**Table of calculated minimum direct gap and basal-plane lattice thermal conductivity at 300 K: crystals that contain copper**

The values in this table come from PBEsol calculations in the unnamed code and cover the minimum direct gap and basal-plane lattice thermal conductivity at 300 K of 6 crystals that contain copper. These results do not establish that every crystal listed can be synthesised. Some are known only as calculated structures.

\begin{tabular}{lrr}
\hline
crystal & minimum direct gap (eV) & basal-plane lattice thermal conductivity at 300 K (W/(m K)) \\
\hline
Zn2GaCuS4 (I-42m) & 1.282 & 19.20 \\
ZnCu2GeS4 (I-4) & 0.601 & 11.28 \\
ZnCu2SiS4 (I-4) & 1.594 & 8.48 \\
CuBSe2 (I-42d) & 1.353 & 8.40 \\
AlCuSe2 (I-42d) & 0.933 & 6.62 \\
Al2CuAgTe4 (I-4) & 1.056 & 5.00 \\
\hline
\end{tabular}

The highest basal-plane lattice thermal conductivity at 300 K belongs to Zn2GaCuS4 (19.20 W/(m K)), the lowest to Al2CuAgTe4 (5.00 W/(m K)). We find no clear link between the minimum direct gap and the basal-plane lattice thermal conductivity at 300 K in this set.